The following table gives the band gaps for 20 crystals that contain strontium. The values are results of MS2 calculations run in GPAW. The underlying structures are those obtained from an earlier relaxation with r2SCAN. The column for mean atomic mass requires no calculation, since it is determined by the chemical formula.

| crystal | band gap (eV) | mean atomic mass (u) |
|---|---|---|
| Sr2CuWO6 (Fm-3m) | 0.0 | 51.86 |
| SrZrAl2O6 (I-42m) | 3.1 | 32.88 |
| SrGeO3 (cubic perovskite) | 0.4 | 41.65 |
| Sr2ZrPbO6 (Fm-3m) | 3.1 | 56.97 |
| Na2SrGeS4 (I-42m) | 3.0 | 41.81 |
| SrZn2P2 (P-3m1) | 1.1 | 56.07 |
| SrPb2 (CdI2 type) | 0.0 | 167.34 |
| Sr2ZrSnO6 (Fm-3m) | 4.6 | 48.12 |
| SrHf2PbO6 (P4/mmm) | 3.4 | 74.78 |
| NaSrHfNbO6 (F-43m) | 2.8 | 47.80 |
| SrGe2PbO6 (Fm-3m) | 0.0 | 53.61 |
| SrCaZrHfO6 (F-43m) | 3.8 | 49.34 |
| Sr2NiWO6 (Fm-3m) | 2.3 | 51.38 |
| SrPd2BiP (I4mm) | 0.0 | 108.08 |
| SrWO4 (I4_1/a) | 4.7 | 55.91 |
| BaSrNb2O6 (P4/mmm) | 0.0 | 50.68 |
| BaSrHfSnO6 (F-43m) | 4.5 | 61.81 |
| SrHfAl2O6 (P4/mmm) | 2.3 | 41.61 |
| SrWO3 (cubic perovskite) | 0.0 | 63.89 |
| SrTi2PbO6 (P4/mmm) | 2.3 | 48.65 |

No clear relation between mean atomic mass and band gap can be seen in this table. A comparison of group means shows that the 4 crystals that contain zirconium average 3.6 eV in band gap, and the others 1.7 eV.